### Point defects in crystals that contain silicon: density of states near the Fermi level and defect formation energy

This entry covers 14 point defects in crystals that contain silicon. Their density of states near the Fermi level and defect formation energy were calculated with LDA, using CP2K 2026.2.

| crystal | crystal structure | defect | DOS within 0.4 eV of the Fermi level (states/eV per atom) | defect formation energy (eV) |
|---|---|---|---|---|
| Si3Ge4Sn | P3m1 | F interstitial, cell of 33 atoms | 0.080 | -2.9 |
| Si2Ge5C | P3m1 | Ge-on-C antisite, −0.5% biaxial strain in the (0001) plane, cell of 32 atoms | 0.091 | -2.5 |
| Si4GeC3 | P-4m2 | F interstitial, cell of 33 atoms | 0.153 | -2.3 |
| Si2GeC | P-4m2 | Si-on-Ge antisite, cell of 32 atoms | 0.158 | -0.2 |
| Co4NiSi10 | R-3m | Ni interstitial, cell of 46 atoms | 0.236 | -0.1 |
| CdSiP2 | P3m1 | Cu interstitial, cell of 37 atoms | 0.257 | 0.0 |
| Si5Ge3SnC3 | Cm | Ge vacancy (site 2 of 3), cell of 23 atoms | 0.215 | 0.3 |
| Si4Ge3Sn | P3m1 | Si vacancy (next to 1 Ge and 3 Si), cell of 31 atoms | 0.167 | 0.9 |
| Si2GeSnC2 | Cm | Sn-on-Ge antisite, cell of 36 atoms | 0.108 | 1.3 |
| CoNiSi4 | R-3m | Co-on-Si antisite (10-fold site), cell of 24 atoms | 0.370 | 1.4 |
| Si3Sn | P-6m2 | Sn vacancy, cell of 31 atoms | 0.167 | 2.2 |
| CoSi2 | fluorite | Si interstitial, cell of 25 atoms | 0.208 | 3.0 |
| Si2C | P3m1 | C vacancy (site 2 of 2), cell of 23 atoms | 0.295 | 3.4 |
| Ca6SiBiN2 | Fm-3m | Ca vacancy, cell of 39 atoms | 0.591 | 4.1 |

- Where the defect formation energy is higher, the density of states near the Fermi level is mostly higher too.
- Compare the Sn vacancy in Si3Sn with the Cu interstitial in CdSiP2. The defect formation energy of the Sn vacancy in Si3Sn is higher, at 2.2 eV versus 0.0 eV. Its density of states near the Fermi level, at 0.167 states/eV per atom versus 0.257 states/eV per atom, is lower all the same.
- The 7 crystals that contain germanium have a mean density of states near the Fermi level of 0.139 states/eV per atom. The others have a mean of 0.303 states/eV per atom.
- The Ca vacancy in Ca6SiBiN2 has the highest density of states near the Fermi level in the table, at 0.591 states/eV per atom. The F interstitial in Si3Ge4Sn has the lowest, at 0.080 states/eV per atom.